Calculated density, band gap and volume per atom for crystals of four elements

The table below lists density, band gap and volume per atom for 10 crystals of four elements, all calculated with HSE06+D3 in VASP.

```
crystal,structure,density (g/cm³),band gap (eV),volume per atom (Å³)
Bi2TeSeS,C2/m,7.29,0.83,29.9
Bi6Te3SeS5,Cm,7.04,1.83,29.5
BiSbTe2Se,P2/m,7.00,0.46,31.5
In4Sb4Se3S,Cm,5.05,1.45,33.3
AgCSN,P2_1/m,3.68,3.19,18.7
SnH9C3I,P2_1/m,2.43,5.11,14.2
SnH9C3Br,P2_1/m,2.26,5.69,12.8
H4SeCN2,Pmc2_1,2.13,4.03,12.0
H4C9N2O,C2/m,1.64,2.87,9.9
H4CSN2,P-42_1m,1.27,4.94,12.5
```

By and large, the volume per atom is larger for crystals whose density is higher. An exception shows up with Bi2TeSeS, whose density of 7.29 g/cm³ is higher than that of In4Sb4Se3S (5.05 g/cm³). Its volume per atom, 29.9 Å³, is nonetheless smaller than the 33.3 Å³ of In4Sb4Se3S. The relation used throughout is simple: divide the mean atomic mass (in u) by the volume per atom (in Å³) and multiply by 1.6605 to get the density in g/cm³. Mean volume per atom: 13.3 Å³ for the 6 crystals that contain carbon, 31.0 Å³ for all the others. Of all entries, In4Sb4Se3S shows the largest volume per atom, 33.3 Å³, and H4C9N2O the smallest, 9.9 Å³.